Calculated data: change in volume per atom and distance to the site's neighbours of 13 point defects in crystals that contain germanium. Method: PBEsol. Program: GPAW.

| crystal | crystal structure | defect | change in volume (%) | mean distance to neighbours (Å) |
|---|---|---|---|---|
| GeTe | R3m | 25% Au, −1.6% biaxial strain in the (0001) plane | -2.81 | 2.92 |
| GeSn | P3m1 | Ga-doped, cell of 32 atoms | -1.62 | 2.53 |
| SiGeO4 | Pmmm | Al-doped, cell of 36 atoms | -0.41 | 1.87 |
| Si5Ge5Sn2 | Pm | P-doped, cell of 24 atoms | -0.15 | 2.53 |
| SiGe5Sn3C9 | P31m | In-doped, cell of 36 atoms | 0.02 | 2.16 |
| Ge2TeS | Pm | Bi-doped, −1% biaxial strain in the (001) plane, cell of 32 atoms | 0.11 | 2.90 |
| Pt2SiGe | P2_1/m | 25% Zn | 0.59 | 2.71 |
| Si11Ge | P3m1 | Sb-doped, cell of 48 atoms | 0.79 | 2.55 |
| Si3Ge13 | P3m1 | 7.69% As | 0.84 | 2.45 |
| TiGe3O8 | Cmmm | F-doped, cell of 24 atoms | 1.47 | 2.09 |
| Si3Ge2C | P3m1 | 16.7% Ga, +2.25% biaxial strain in the (0001) plane | 1.90 | 2.29 |
| Ge3N4 | P6_3/m | 6.25% O | 2.00 | 1.93 |
| Si5Ge4C | Imm2 | 25% Bi | 7.14 | 2.67 |

The change in volume per atom does not follow the distance to the site's neighbours in any clear way in these data. Mean change in volume per atom: 3.02 % for the 3 crystals that contain carbon, 0.08 % for the rest.

The change in volume per atom of Si5Ge4C with 25% Bi is 7.14 %, the largest here. The change in volume per atom of GeTe with 25% Au is -2.81 %, the smallest here. For Pt2SiGe with 25% Zn and Si5Ge4C with 25% Bi, the distance to the site's neighbours is close (2.71 Å, 2.67 Å). The change in volume per atom is 0.59 % for Pt2SiGe with 25% Zn and 7.14 % for Si5Ge4C with 25% Bi.